### Calculated volumes per atom of crystals of space group P6/mmm

Calculations with PBE in the unnamed code were carried out for 12 crystals of space group P6/mmm. The table gives the resulting volumes per atom. The mean atomic mass is obtained from the composition and does not depend on the calculations.

```
crystal  mean atomic mass (u)  volume per atom (Å³)
TeS2                     63.9                 20.31
CaB2                     20.6                 12.18
TlSe2                   120.8                 28.74
TaSi2                    79.0                 14.88
AuOs3                   191.9                 22.41
Tl2Br                   162.9                 33.48
Na2Be                    18.3                 21.33
Li3N                      8.7                 11.05
Ge2F                     54.8                 16.11
TaBr2                   113.6                 22.09
ZrB2                     37.6                 10.28
WTe3Cl2                 106.3                 35.91
```

Of the crystals in the table, WTe3Cl2 has the largest volume per atom at 35.91 Å³, and ZrB2 the smallest at 10.28 Å³. As a rule, the crystals whose volume per atom is larger are also those whose mean atomic mass is higher. The tendency is not without exceptions.

Not every pair follows the trend, however. Na2Be has a larger volume per atom than TaSi2, with 21.33 Å³ compared with 14.88 Å³, but its mean atomic mass of 18.3 u is lower than the 79.0 u of TaSi2. AuOs3 and TaBr2 have nearly the same volume per atom (22.41 Å³ and 22.09 Å³), yet their mean atomic masses differ clearly, at 191.9 u and 113.6 u.